The following table summarises calculated density and volume per atom for 18 crystals that contain aluminium, obtained with PBE in VASP 6.6.1. The mean atomic mass given in the table is not a calculated result but follows directly from the chemical formula.

```
crystal	structure	density (g/cm³)	volume per atom (Å³)	mean atomic mass (u)
AlIn3Sb2	P6/mmm	5.8	29.27	102.49
EuAlIr	P4/mmm	7.4	27.86	123.72
Al3InAs4	Amm2	4.1	24.93	61.93
Al4Cd	F-43m	3.3	22.51	44.07
SrAl3	P4mm	3.1	22.38	42.14
Al3BSb2	P4/mmm	4.3	21.76	55.88
AlIn2B2As	Immm	5.0	19.70	58.86
AlB2As3	I-4m2	4.5	16.93	45.56
Al5N	F-43m	2.5	16.25	24.82
Al5Rh	F-43m	4.1	16.01	39.64
Al2B2As	P4/mbm	3.3	15.00	30.10
Al2Cu	P-62m	4.4	14.78	39.17
Al3B2As	C2	3.6	13.71	29.58
NaAl5O2	P-6m2	3.0	13.25	23.74
Al2BN3	R-3m	2.5	11.82	17.80
Al3FeCo2	P4/mmm	6.0	11.67	42.44
TaAl5N6	P4/mmm	6.1	9.04	33.33
AlN	I4/mmm	4.0	8.41	20.49
```

The mean atomic mass and the volume per atom broadly rise together. Where the mean atomic mass is higher, the volume per atom is usually larger too. The trend does not hold for every pair. For Al3FeCo2 the mean atomic mass is 42.44 u, higher than the 24.82 u of Al5N, but the volume per atom of Al3FeCo2 is 11.67 Å³, which is smaller than the 16.25 Å³ found for Al5N.